**Electron affinity, surface energy and ionisation energy of films with (100) faces**

Electron affinity, surface energy and ionisation energy were calculated for 11 films with (100) faces with PBEsol in Quantum ESPRESSO and are collected below.

```json
[
  {"crystal": "LaTeF(100)", "crystal structure": "P4/nmm", "film": "10.6 Å", "electron affinity (eV)": 3.11, "surface energy (J/m²)": 0.635, "ionisation energy (eV)": 4.28},
  {"crystal": "RbAuS(100)", "crystal structure": "Cmcm", "film": "6.6 Å", "electron affinity (eV)": 2.45, "surface energy (J/m²)": 0.183, "ionisation energy (eV)": 4.44},
  {"crystal": "LiCuBr2(100)", "crystal structure": "Pmn2_1", "film": "6.0 Å", "electron affinity (eV)": 2.92, "surface energy (J/m²)": 0.115, "ionisation energy (eV)": 5.28},
  {"crystal": "MgZnO2(100)", "crystal structure": "Pmn2_1", "film": "4.9 Å", "electron affinity (eV)": 3.44, "surface energy (J/m²)": 1.261, "ionisation energy (eV)": 5.71},
  {"crystal": "AlGa4N5(100)", "crystal structure": "I-4", "film": "7.1 Å", "electron affinity (eV)": 5.69, "surface energy (J/m²)": 3.482, "ionisation energy (eV)": 5.77},
  {"crystal": "GaAlN2(100)", "crystal structure": "Pmn2_1", "film": "7.9 Å", "electron affinity (eV)": 3.56, "surface energy (J/m²)": 2.144, "ionisation energy (eV)": 5.79},
  {"crystal": "ScGaO3(100)", "crystal structure": "C2/m", "film": "6.3 Å", "electron affinity (eV)": 2.99, "surface energy (J/m²)": 0.584, "ionisation energy (eV)": 6.67},
  {"crystal": "SnO2(100)", "crystal structure": "I4/m", "film": "16.0 Å", "electron affinity (eV)": 6.39, "surface energy (J/m²)": 0.866, "ionisation energy (eV)": 7.19},
  {"crystal": "HfTiO4(100)", "crystal structure": "P2_1", "film": "9.7 Å", "electron affinity (eV)": 4.94, "surface energy (J/m²)": 1.426, "ionisation energy (eV)": 7.31},
  {"crystal": "HfSiO4(100)", "crystal structure": "P4/nbm", "film": "7.5 Å", "electron affinity (eV)": 3.46, "surface energy (J/m²)": 0.936, "ionisation energy (eV)": 7.53},
  {"crystal": "HfO2(100)", "crystal structure": "rutile", "film": "7.2 Å", "electron affinity (eV)": 3.66, "surface energy (J/m²)": 1.446, "ionisation energy (eV)": 7.56}
]
```

- Crystals with a larger electron affinity mostly have a higher surface energy as well.
- SnO2(100) vs GaAlN2(100): the electron affinity of SnO2(100) is larger (6.39 eV vs 3.56 eV), its surface energy lower (0.866 J/m² vs 2.144 J/m²). Contrary to the trend.
- 3 crystals contain gallium. Their mean surface energy is 2.070 J/m², against 0.858 J/m² for the rest.